Calculated elastic constant C33 and bulk modulus of crystals of space group P4/mmm that contain palladium

The table lists the elastic constant C33 and bulk modulus of 12 crystals of space group P4/mmm that contain palladium, calculated with EAM in LAMMPS.

```
crystal     C33 (GPa)  bulk modulus (GPa)
FePdPt2         331.0               260.2
PdPt            323.4               268.6
FePd6Pt         242.5               201.1
Fe2Pd9Pt        242.0               199.8
Fe4Co3Pd        222.8               185.5
FeAgPd6         212.1               181.5
FePd3           209.2               186.5
Fe6Pd5Pt        202.2               179.8
FePd            202.2               175.1
Fe8Co7Pd        200.5               183.9
Fe2CoNi4Pd      180.9               151.6
Fe9Pd2Pt        159.1               145.7
```

The bulk modulus generally follows the elastic constant C33: a higher elastic constant C33 mostly comes with a higher bulk modulus. Compare Fe6Pd5Pt and Fe8Co7Pd: the elastic constant C33 is 202.2 GPa for Fe6Pd5Pt and 200.5 GPa for Fe8Co7Pd, yet the bulk modulus of Fe6Pd5Pt, 179.8 GPa, is lower than that of Fe8Co7Pd, 183.9 GPa.